## Crystals of four elements: band gaps

I calculated the band gaps of 15 crystals of four elements with G0W0@PBEsol, using VASP 6.6.1, and the values are collected in the table below. The crystal structures I started from were relaxed with PBE. Keep in mind that the mean atomic mass is not a computed result. It is fixed by the composition.

```
crystal             band gap (eV)  mean atomic mass (u)
CsRbSiF6 (F-43m)             10.9                  40.1
KTiTlF6 (P3m1)                7.5                  45.0
Rb2ScInF6 (Fm-3m)             6.3                  44.5
ZrHf2TiO8 (Amm2)              4.5                  52.0
SrZr2PbO6 (Pmm2)              4.4                  57.3
SrHf2PbO6 (Pmm2)              4.2                  74.8
Sr2ZrTiO6 (P4/mmm)            3.9                  41.0
Zr2HfTiO8 (P-4m2)             3.9                  44.7
Zr2HfSiO8 (Pmm2)              2.9                  43.1
LaNbPb2O6 (C2/m)              2.5                  74.2
YScIn2N4 (Pmm2)               2.0                  52.4
RbKSn2O3 (R-3m)               1.9                  58.6
Al3GaAs2P2 (Fmm2)             1.9                  45.3
YScInN3 (I4mm)                1.5                  48.5
YSc2AlN4 (Cm)                 1.4                  32.7
```

CsRbSiF6 comes out on top in band gap at 10.9 eV, while YSc2AlN4 sits at the bottom with 1.4 eV. In this table, band gap does not follow mean atomic mass in any consistent direction.

Take Rb2ScInF6 and Al3GaAs2P2: the mean atomic mass hardly differs (44.5 u against 45.3 u), while the band gap goes from 6.3 eV to 1.9 eV. Among the 3 crystals that contain fluorine, the mean band gap is 8.2 eV, compared with 2.9 eV for the remaining ones. Calculations of this kind do not tell us whether all of these crystals can actually be made, and some of them exist only on paper.